## Results for crystals that contain cadmium: band gap, mean nearest-neighbour distance and density

Collected below are the band gap, mean nearest-neighbour distance and density of 16 crystals that contain cadmium, obtained from r2SCAN calculations carried out with the unnamed plane-wave code. The mean atomic mass is not a calculated result. It follows directly from the chemical formula.

| crystal | structure | band gap (eV) | mean atomic mass (u) | mean nearest-neighbour distance (Å) | density (g/cm³) |
|---|---|---|---|---|---|
| La2MnCdO6 | R-3 | 2.54 | 54.12 | 2.0332 | 6.96 |
| MgBe4CdTe6 | P3 | 2.52 | 78.20 | 2.5083 | 4.93 |
| MgCdS2 | P3m1 | 2.49 | 50.21 | 2.4772 | 3.47 |
| MgZn2CdS4 | P3m1 | 2.19 | 49.46 | 2.3756 | 3.78 |
| LiCdAgSiS4 | I-4 | 2.16 | 47.94 | 2.2753 | 3.73 |
| MgCdTe2 | I-42d | 2.10 | 97.98 | 2.8078 | 4.72 |
| MgCdSe2 | P3m1 | 1.91 | 73.66 | 2.5993 | 4.44 |
| In2CdSe4 | I-4 | 1.46 | 93.99 | 2.6150 | 5.31 |
| Zn4Cd8Te4SeS7 | P1 | 1.20 | 82.27 | 2.5052 | 5.14 |
| Zn2CdSe3 | I2_12_12_1 | 0.83 | 80.01 | 2.5238 | 5.99 |
| Cd3HgTe4 | P-43m | 0.69 | 131.03 | 2.8398 | 6.16 |
| Cd6Te3Se2S | P3m1 | 0.57 | 103.94 | 2.6866 | 5.50 |
| CdSnPb2Se4 | R3m | 0.55 | 120.18 | 2.9804 | 7.33 |
| CdCu2SnS4 | I-42m | 0.29 | 60.81 | 2.3561 | 4.76 |
| Cd3P2 | Pn-3m | 0.00 | 79.84 | 2.6829 | 5.57 |
| CdHgAsBr | R3m | 0.00 | 116.96 | 2.6445 | 6.12 |

A higher density generally goes along with a higher mean atomic mass in this table. Counter to this trend, the density of La2MnCdO6 (6.96 g/cm³) is higher than that of MgCdTe2 (4.72 g/cm³), and yet the mean atomic mass of La2MnCdO6 (54.12 u) is lower than that of MgCdTe2 (97.98 u). Why MgCdTe2 is less dense than La2MnCdO6 despite its heavier atoms follows from the volumes per atom, 34.5 Å³ and 12.9 Å³. Density equals mean atomic mass over volume per atom, and the greater volume in MgCdTe2 outweighs the greater mass.